Below are 11 crystals of space group P6_3/mmc with their elastic constant C11, mean nearest-neighbour distance and maximum zone-centre phonon frequency without LO shift. The values come from optB88-vdW calculations in CP2K.

```
crystal  C11 (GPa)  mean nearest-neighbour distance (Å)  max. phonon at Γ, no LO shift (cm⁻¹)
BP          398.19                               1.8549                                964.62
Ge          112.52                               2.5006                                263.14
GaP         183.81                               2.2724                                430.03
WTe2        124.06                               2.7678                                231.54
MoSe2       162.14                               2.5679                                334.83
LiTaTe2     114.65                               2.8540                                348.55
WSe2        180.87                               2.5574                                296.26
InSe         59.60                               2.6969                                215.36
LiTaSe2     159.04                               2.6466                                411.96
WS2         239.77                               2.4231                                426.34
ReTe2        96.70                               2.7402                                213.53
```

Of all the entries, LiTaTe2 has the largest mean nearest-neighbour distance, at 2.8540 Å. The smallest is that of BP, at 1.8549 Å. Crystals with a higher elastic constant C11 mostly have a smaller mean nearest-neighbour distance. Compare LiTaTe2 with InSe: the elastic constant C11 is 114.65 GPa and 59.60 GPa respectively, so LiTaTe2 has the higher elastic constant C11, yet its mean nearest-neighbour distance is larger (2.8540 Å against 2.6969 Å). In the series WS2 2.4231 Å, WSe2 2.5574 Å, WTe2 2.7678 Å, only one element changes, going down a group, and the mean nearest-neighbour distance rises at each step.